The table that follows gathers 10 crystals that contain zirconium together with their volume per atom, minimum direct gap, density and formation energy. The values are not measured but calculated, with revPBE as implemented in SIESTA 5.4.2.

| crystal | volume per atom (Å³) | minimum direct gap (eV) | density (g/cm³) | formation energy (eV/atom) |
|---|---|---|---|---|
| Sr2ZrHfN4 (C2/m) | 14.9 | 0.8 | 6.992 | -1.49 |
| Zr2SN2 (Immm) | 17.5 | 1.6 | 4.606 | -1.71 |
| ZrSnPb2O6 (P4/mmm) | 14.8 | 2.1 | 8.077 | -1.75 |
| ZrTi2Pb3O9 (Cmmm) | 13.5 | 2.2 | 7.792 | -2.28 |
| ZrWO5 (I4mm) | 20.2 | 1.3 | 4.177 | -2.47 |
| ZrSi3O8 (R3m) | 20.6 | 4.9 | 2.042 | -2.68 |
| Zr3SiO8 (R-3m) | 10.7 | 2.4 | 5.575 | -2.85 |
| Zr2HfO6 (C2) | 25.5 | 4.9 | 3.300 | -3.16 |
| ZrHf3O8 (P-43m) | 11.4 | 4.4 | 9.168 | -3.30 |
| Zr3HfO8 (R-3m) | 11.3 | 3.6 | 7.077 | -3.37 |

I find that volume per atom and density tend to move in opposite directions: where the volume per atom is larger, the density is usually lower. A counterexample: ZrSnPb2O6 (volume per atom 14.8 Å³, density 8.077 g/cm³) and Zr3SiO8 (volume per atom 10.7 Å³, density 5.575 g/cm³). The volume per atom of ZrSnPb2O6 is larger, yet its density is higher. Despite the larger volume per atom, ZrSnPb2O6 is denser than Zr3SiO8. The reason is the mean atomic mass, 72 u for ZrSnPb2O6 and 36 u for Zr3SiO8. The largest volume per atom in the table belongs to Zr2HfO6 and the smallest to Zr3SiO8.